### Band gap, longitudinal speed of sound, lattice parameter c and shear modulus for a set of crystals of space group P2_1

We report calculated band gap, longitudinal speed of sound, lattice parameter c and shear modulus for 16 crystals of space group P2_1. Calculations used PBEsol in the unnamed code.

```
crystal    band gap (eV)  longitudinal speed of sound (km/s)  c (Å)  shear modulus (GPa)
SiC                 0.00                               9.003  4.752                88.76
Mg2SiGeN4           3.39                               8.733  6.553                93.14
NbAlO4              2.58                               8.441  5.119               109.68
ScNbO4              2.72                               7.872  5.194                92.75
Mg2SiSnN4           2.25                               7.645  6.723                77.81
ScTaO4              3.17                               6.710  5.196                99.54
YNbO4               2.61                               6.612  5.336                78.93
Ru2SiGe             0.15                               6.083  4.769                99.78
YTaO4               3.12                               5.984  5.337                87.04
LaTaO4              2.54                               5.377  5.465                63.03
Re2SiGe             0.00                               5.179  4.826                94.11
ZnH4SN2             3.06                               4.376  7.074                17.03
SiSn                0.00                               3.721  6.329                27.09
GeSn                0.00                               3.648  7.458                28.18
HfTiSe4             0.00                               3.641  6.477                29.91
ZnH4SeN2            2.43                               3.528  7.214                13.59
```

A higher shear modulus is mostly accompanied by a smaller lattice parameter c. Mg2SiGeN4 deviates from this trend: its shear modulus (93.14 GPa) exceeds that of YNbO4 (78.93 GPa), yet its lattice parameter c (6.553 Å) is larger than that of YNbO4 (5.336 Å). ScTaO4 and SiC also depart from the trend. ScTaO4 has the higher shear modulus (99.54 GPa against 88.76 GPa), but its lattice parameter c is larger than that of SiC (5.196 Å against 4.752 Å). Shear modulus is almost the same for Mg2SiGeN4 and ScNbO4 (93.14 GPa, 92.75 GPa), whereas their lattice parameter c values are 6.553 Å and 5.194 Å. The shear modulus averages 88.50 GPa over the 6 entries that contain oxygen and 56.94 GPa over all other entries.